For this exercise I calculated the Fermi velocities of 9 crystals that contain titanium with r2SCAN, running Quantum ESPRESSO, and collected the results in the table below. I took crystal structures that had already been relaxed with PBEsol. The mean atomic mass column is taken from the formula, not from the calculations.

```
crystal               mean atomic mass (u)  mean Fermi velocity (×10⁵ m/s)
Ti2Co (antifluorite)                    52                           3.376
Ti2Ni (antifluorite)                    51                           2.110
Li2TiTa (Pmm2)                          61                           4.292
TiVN2 (P-3m1)                           32                           4.088
TiCu (P4/nmm)                           56                           4.041
TiTa (R-3m)                            114                           4.358
TiCrN (P3m1)                            38                           3.663
TiCu (CsCl type)                        56                           3.993
HfTiMo2 (P2/m)                         105                           4.285
```

No crystal in the table has a Fermi velocity above that of TiTa (4.358 ×10⁵ m/s) or below that of Ti2Ni (2.110 ×10⁵ m/s). On the whole, mean atomic mass rises with Fermi velocity in this table, though not in every case. Compare TiVN2 with Ti2Co: with Fermi velocity values of 4.088 ×10⁵ m/s and 3.376 ×10⁵ m/s, the Fermi velocity of TiVN2 is higher. Its mean atomic mass, however, is lower, at 32 u against 52 u. Compare Li2TiTa and HfTiMo2: almost equal in Fermi velocity, at 4.292 ×10⁵ m/s and 4.285 ×10⁵ m/s, yet far apart in mean atomic mass, at 61 u and 105 u.